This table holds calculated formation energy and volume per atom for 9 crystals that contain hafnium. The calculations were done in VASP at the PBEsol level. The mean atomic mass column needs no calculation, since it follows from the formula alone.

<table>
<tr><th>crystal</th><th>formation energy (eV/atom)</th><th>volume per atom (Å³)</th><th>mean atomic mass (u)</th></tr>
<tr><td>HfCu (R-3m)</td><td>0.18</td><td>17.3</td><td>121.02</td></tr>
<tr><td>Hf2Mo2CN3 (P3m1)</td><td>-0.82</td><td>10.9</td><td>75.36</td></tr>
<tr><td>Hf2CoNi3Si4 (Cm)</td><td>-0.82</td><td>13.2</td><td>70.43</td></tr>
<tr><td>Hf5Nb3C8 (P4/mmm)</td><td>-0.88</td><td>11.7</td><td>79.20</td></tr>
<tr><td>Hf3Nb2S10 (I4/mmm)</td><td>-1.01</td><td>18.7</td><td>69.46</td></tr>
<tr><td>HfTi4VN6 (P3m1)</td><td>-1.81</td><td>9.5</td><td>42.08</td></tr>
<tr><td>KLaHfBiO6 (F-43m)</td><td>-2.40</td><td>14.8</td><td>66.15</td></tr>
<tr><td>HfTi2Si3O12 (P1)</td><td>-3.00</td><td>16.3</td><td>30.58</td></tr>
<tr><td>ZrHfTa2O8 (Pm)</td><td>-3.05</td><td>10.9</td><td>63.30</td></tr>
</table>

For this set of crystals, the volume per atom and the mean atomic mass appear to vary independently of each other.